For 12 crystals that contain zirconium, the band gap and volume per atom given here come from TM calculations run in VASP.

\begin{tabular}{lrrr}
\hline
crystal & structure & band gap (eV) & volume per atom (Å³) \\
\hline
MgZrAlIr & F-43m & 1.03 & 16.37 \\
ZrTaN2 & Pmma & 0.00 & 11.23 \\
Zr3W2N5 & P-6m2 & 0.00 & 11.33 \\
Ba2ZrTiSe6 & Fm-3m & 0.00 & 26.89 \\
SrSc2ZrO6 & P4/mmm & 1.35 & 12.73 \\
Zr5Se4 & I4/m & 0.00 & 21.70 \\
ZrNb3CN3 & Amm2 & 0.00 & 11.19 \\
Sr2ZrTiO6 & P4/mmm & 1.95 & 13.25 \\
ZrHf3O8 & Amm2 & 4.47 & 11.06 \\
MgZrN2 & R-3m & 1.07 & 11.38 \\
ZrHf3CN3 & Amm2 & 0.00 & 11.81 \\
MgZrTlIr & F-43m & 0.69 & 18.06 \\
\hline
\end{tabular}

The volumes per atom span 11.06 Å³ (ZrHf3O8) to 26.89 Å³ (Ba2ZrTiSe6). In this set, volumes per atom and band gaps vary without any clear connection.

Calculations of this kind do not show whether all of these crystals can be made. Some of them exist only on paper.